This file covers 6 crystals that contain scandium. Their band gaps are results of calculations with SOGGA in VASP 6.6.1, not measured values. The crystal structures were relaxed beforehand with r2SCAN. The column of mean atomic mass is computed from composition, not from the calculations.

```
crystal            mean atomic mass (u)  band gap (eV)
Sc5NiAg4 (P4/mmm)                    71          0.000
Sc2Sb (P4/nmm)                       71          0.000
BaCaScNbO6 (R3)                      41          3.179
BaSrScNbO6 (R3)                      46          2.857
BaScNbPbO6 (R3)                      58          2.749
BaScNbSnO6 (R3m)                     49          1.982
```

Crystals with a larger band gap tend to have a lower mean atomic mass, although the relation is not strict. BaScNbPbO6 and BaScNbSnO6 run against the tendency: with a band gap of 2.749 eV against 1.982 eV, BaScNbPbO6 has the larger band gap, whereas its mean atomic mass, 58 u against 49 u, is higher.